## Films that contain selenium: band gap, mean nearest-neighbour distance and electron affinity

This entry collects 14 films that contain selenium. For each one, the band gap, mean nearest-neighbour distance and electron affinity were calculated with r2SCAN, and the runs were done in GPAW 26.7.0.

```
crystal          crystal structure    film  band gap (eV)  mean nearest-neighbour distance (Å)  electron affinity (eV)
TlSe(101)                   I4/mcm  10.8 Å           0.88                                2.755                    4.15
InAgSe2(11-20)                P3m1   8.6 Å           1.07                                2.562                    4.64
CdPbSeS(11-20)                P3m1   4.1 Å           1.08                                2.696                    4.31
SnSe(001)                rock salt   6.0 Å           1.20                                2.684                    3.20
PbSe(001)                rock salt  12.5 Å           1.34                                2.852                    3.27
HgSe(110)              zinc blende   4.3 Å           1.40                                2.595                    4.16
Ga2SeS(100)                 Pmn2_1   9.3 Å           1.43                                2.322                    4.06
SrMgSe2(110)                P4/mmm   8.9 Å           1.57                                2.812                    3.15
ZnSe(10-10)               wurtzite  10.5 Å           2.25                                2.393                    3.66
BaSe(001)                rock salt  16.7 Å           2.27                                3.288                    2.15
MgPbTeSe(11-20)                R3m   4.3 Å           2.28                                2.682                    3.11
Zn2TeSe(11-20)                P3m1   6.3 Å           2.57                                2.445                    3.32
MgSe(001)                rock salt  16.3 Å           2.58                                2.694                    2.95
CaSe(001)                rock salt  14.7 Å           2.65                                2.941                    2.36
```

- Crystals with a larger band gap tend to have a smaller electron affinity, though the trend has exceptions.
- There are exceptions, Ga2SeS(100) among them. Its band gap (1.43 eV) is larger than that of SnSe(001) (1.20 eV), while its electron affinity (4.06 eV) is larger than that of SnSe(001) (3.20 eV).
- There is also an exception in Zn2TeSe(11-20) relative to SrMgSe2(110). Its band gap of 2.57 eV is larger than the 1.57 eV of SrMgSe2(110), but its electron affinity of 3.32 eV is larger than SrMgSe2(110)'s 3.15 eV.
- The electron affinity spans a range from 2.15 eV for BaSe(001) up to 4.64 eV for InAgSe2(11-20), which mark the smallest and largest values in the set.